PBE calculations in VASP 6.6.1 supply the density and volume per atom for the 18 crystals that contain selenium of this table. Unlike the other columns, the mean atomic mass follows directly from the formula.

<table>
<tr><th>crystal</th><th>structure</th><th>density (g/cm³)</th><th>mean atomic mass (u)</th><th>volume per atom (Å³)</th></tr>
<tr><td>Pb4Te3Se</td><td>Fmm2</td><td>7.7</td><td>161.32</td><td>34.59</td></tr>
<tr><td>GaBiTe2Se</td><td>P3m1</td><td>6.8</td><td>122.57</td><td>30.13</td></tr>
<tr><td>Nb2SnSe</td><td>P6/mmm</td><td>5.9</td><td>95.87</td><td>26.91</td></tr>
<tr><td>CsRuSe3</td><td>cubic perovskite</td><td>5.9</td><td>94.18</td><td>26.63</td></tr>
<tr><td>As2Se</td><td>I4_1/amd</td><td>5.7</td><td>76.27</td><td>22.08</td></tr>
<tr><td>YSe3</td><td>I4/mmm</td><td>5.6</td><td>81.45</td><td>24.09</td></tr>
<tr><td>ZrGa2Se2</td><td>P-3m1</td><td>5.6</td><td>77.72</td><td>23.17</td></tr>
<tr><td>BeSe5</td><td>R-3m</td><td>5.3</td><td>67.31</td><td>21.22</td></tr>
<tr><td>GaSe4</td><td>P4/mmm</td><td>5.2</td><td>77.12</td><td>24.65</td></tr>
<tr><td>Zn2CdSe3</td><td>P3m1</td><td>5.2</td><td>80.01</td><td>25.67</td></tr>
<tr><td>SeF</td><td>rock salt</td><td>4.6</td><td>48.98</td><td>17.52</td></tr>
<tr><td>CaZrSe3</td><td>I4/mcm</td><td>4.6</td><td>73.64</td><td>26.66</td></tr>
<tr><td>Cd3SeS2</td><td>P-4m2</td><td>4.5</td><td>80.05</td><td>29.58</td></tr>
<tr><td>ScSbSe3</td><td>P6/mmm</td><td>4.2</td><td>80.73</td><td>31.68</td></tr>
<tr><td>Mg3Se4</td><td>C2/m</td><td>4.1</td><td>55.54</td><td>22.26</td></tr>
<tr><td>Sb2Se5</td><td>P2/m</td><td>4.1</td><td>91.20</td><td>37.36</td></tr>
<tr><td>Mg2Se</td><td>F-43m</td><td>2.8</td><td>42.53</td><td>25.64</td></tr>
<tr><td>Mg3SeO</td><td>P4mm</td><td>2.5</td><td>33.58</td><td>22.24</td></tr>
</table>

Crystals with a higher mean atomic mass tend to have a higher density, though not in every case. Sb2Se5 runs against this: its mean atomic mass is higher than that of BeSe5 (91.20 u against 67.31 u), yet its density is lower (4.1 g/cm³ against 5.3 g/cm³). Because density is the mean atomic mass divided by the volume per atom, the larger volume per atom of Sb2Se5 decides the comparison. It is 37.36 Å³, against 21.22 Å³ for BeSe5, so Sb2Se5 is the less dense of the two in spite of its heavier atoms. The highest density is found for Pb4Te3Se and the lowest for Mg3SeO, with 7.7 g/cm³ and 2.5 g/cm³. The 3 crystals that contain magnesium have a mean density of 3.1 g/cm³. The others average 5.4 g/cm³.